Calculated band gap, ionisation energy and electron affinity for films that contain aluminium

For 8 films that contain aluminium, the table gives the band gap, ionisation energy and electron affinity as calculated with TASK. The calculations were run in VASP. These values were computed on structures that had already been relaxed with HSE06.

```
crystal	crystal structure	film	band gap (eV)	ionisation energy (eV)	electron affinity (eV)
InAlN2(010)	Pna2_1	10.0 Å	2.4	5.502	3.07
SrAlGaSe4(100)	P4/nbm	11.5 Å	3.2	6.431	3.27
Al4Sb2AsP(010)	Cm	10.4 Å	1.4	5.442	4.08
ZnAlAsSe(11-20)	R3m	8.0 Å	2.9	5.953	3.03
Al4GaAsP4(010)	Cm	5.8 Å	1.0	5.768	4.72
AlCdAsSe(11-20)	R3m	8.2 Å	2.9	5.873	3.02
NbAlO4(010)	P2_12_12	4.9 Å	3.8	6.704	2.94
Sr3Al2O6(101)	I4/mmm	3.7 Å	4.4	4.753	0.33
```

The band gap ranges from 1.0 eV for Al4GaAsP4(010) to 4.4 eV for Sr3Al2O6(101). On the whole, the band gap tends to be smaller where the electron affinity is larger. This does not hold for SrAlGaSe4(100) and ZnAlAsSe(11-20). Although SrAlGaSe4(100) has a larger electron affinity, 3.27 eV against 3.03 eV, its band gap of 3.2 eV is larger than the 2.9 eV of ZnAlAsSe(11-20). Taking the 4 crystals that contain arsenic on their own, their band gap averages 2.0 eV, against 3.5 eV for the rest.